**Crystals of space group Pmm2 that contain phosphorus: lattice parameter a and density**

Below are 10 crystals of space group Pmm2 that contain phosphorus. For each, the lattice parameter a and density are given. The values come from PBEsol calculations in SIESTA.

```
crystal      a (Å)  density (g/cm³)
GaTlAsP       4.11            6.254
In6As4PN      4.17            5.591
InBSbP        3.24            5.357
In4As3P       4.29            5.329
Ga6As4PN      3.87            5.174
In3SbP2       4.33            5.086
ZnSnAsP       4.10            4.987
AlGaIn2As3P   4.12            4.841
AlGaAsP       3.95            3.855
Al6As4PN      3.85            3.481
```

In3SbP2 has the largest lattice parameter a in the table, 4.33 Å. InBSbP has the smallest lattice parameter a, 3.24 Å. No consistent relation between the density and the lattice parameter a appears in this set. InBSbP and In4As3P have nearly the same density: 5.357 g/cm³ and 5.329 g/cm³. Their lattice parameter a differs clearly: 3.24 Å and 4.29 Å. The lattice parameter a increases step by step in Al6As4PN 3.85 Å, Ga6As4PN 3.87 Å, In6As4PN 4.17 Å. Only one element changes, down the group.